We calculated the density and volume per atom of 8 crystals of space group R-3m with PBE, using VASP. The table collects the results. Mean atomic mass comes straight from the formula, not from the calculations.

| crystal | mean atomic mass (u) | density (g/cm³) | volume per atom (Å³) |
|---|---|---|---|
| Li2ClF | 17.08 | 2.329 | 12.2 |
| AlBAs2 | 46.91 | 4.678 | 16.6 |
| Si2GeP3 | 36.95 | 3.545 | 17.3 |
| MgFeCl2 | 37.76 | 3.585 | 17.5 |
| Cu3Sn2 | 85.61 | 5.872 | 24.2 |
| WTe3Cl2 | 106.26 | 6.847 | 25.8 |
| In3Sb2 | 117.60 | 6.624 | 29.5 |
| Sr4LiS2 | 60.22 | 2.425 | 41.2 |

The volume per atom ranges from 12.2 Å³ for Li2ClF up to 41.2 Å³ for Sr4LiS2. Crystals with a larger volume per atom mostly have a higher mean atomic mass too. Sr4LiS2 and WTe3Cl2 go against this. Sr4LiS2 has the larger volume per atom, 41.2 Å³ to 25.8 Å³, while its mean atomic mass of 60.22 u is lower than the 106.26 u of WTe3Cl2.